## Crystals of two elements compared by mean nearest-neighbour distance, bulk modulus and elastic constant C11

Below are the mean nearest-neighbour distance, bulk modulus and elastic constant C11 of 15 crystals of two elements. All values come from MEAM calculations run in LAMMPS 22 Jul 2025.

```json
[
  {"crystal": "YMg", "structure": "CsCl type", "mean nearest-neighbour distance (Å)": 3.2575, "bulk modulus (GPa)": 45, "C11 (GPa)": 64.8},
  {"crystal": "MgAl", "structure": "R-3m", "mean nearest-neighbour distance (Å)": 3.0078, "bulk modulus (GPa)": 50, "C11 (GPa)": 76.9},
  {"crystal": "Pd4Mo", "structure": "I4/m", "mean nearest-neighbour distance (Å)": 2.7487, "bulk modulus (GPa)": 214, "C11 (GPa)": 280.5},
  {"crystal": "CuAg", "structure": "R-3m", "mean nearest-neighbour distance (Å)": 2.6843, "bulk modulus (GPa)": 133, "C11 (GPa)": 179.4},
  {"crystal": "FePd", "structure": "R-3m", "mean nearest-neighbour distance (Å)": 2.6608, "bulk modulus (GPa)": 169, "C11 (GPa)": 292.8},
  {"crystal": "TiNi3", "structure": "Cu3Au type", "mean nearest-neighbour distance (Å)": 2.5690, "bulk modulus (GPa)": 167, "C11 (GPa)": 233.6},
  {"crystal": "AlPt", "structure": "P2_13", "mean nearest-neighbour distance (Å)": 2.5627, "bulk modulus (GPa)": 220, "C11 (GPa)": 360.9},
  {"crystal": "Cu4Pd", "structure": "I4/m", "mean nearest-neighbour distance (Å)": 2.5590, "bulk modulus (GPa)": 156, "C11 (GPa)": 209.1},
  {"crystal": "CoCu3", "structure": "R-3m", "mean nearest-neighbour distance (Å)": 2.5353, "bulk modulus (GPa)": 165, "C11 (GPa)": 263.3},
  {"crystal": "MnNi3", "structure": "Cu3Au type", "mean nearest-neighbour distance (Å)": 2.5180, "bulk modulus (GPa)": 175, "C11 (GPa)": 238.4},
  {"crystal": "CoCu", "structure": "NiAs type", "mean nearest-neighbour distance (Å)": 2.5164, "bulk modulus (GPa)": 197, "C11 (GPa)": 296.1},
  {"crystal": "Ni6Pd", "structure": "R-3", "mean nearest-neighbour distance (Å)": 2.4995, "bulk modulus (GPa)": 188, "C11 (GPa)": 319.1},
  {"crystal": "Co6Pd", "structure": "P-3m1", "mean nearest-neighbour distance (Å)": 2.4990, "bulk modulus (GPa)": 212, "C11 (GPa)": 333.2},
  {"crystal": "CrCo3", "structure": "R-3m", "mean nearest-neighbour distance (Å)": 2.4957, "bulk modulus (GPa)": 205, "C11 (GPa)": 316.2},
  {"crystal": "CoNi2", "structure": "CdI2 type", "mean nearest-neighbour distance (Å)": 2.4905, "bulk modulus (GPa)": 209, "C11 (GPa)": 346.2}
]
```

The elastic constant C11 is highest for AlPt (360.9 GPa) and lowest for YMg (64.8 GPa). As a rule of thumb for this table, the higher the elastic constant C11, the higher the bulk modulus, although the trend is not strict. For Ni6Pd against Pd4Mo it works the other way: the higher elastic constant C11 belongs to Ni6Pd (319.1 GPa against 280.5 GPa), but the bulk modulus of Ni6Pd is lower (188 GPa against 214 GPa). On average, the elastic constant C11 is 311.0 GPa for the 5 crystals that contain cobalt and 225.6 GPa for all others.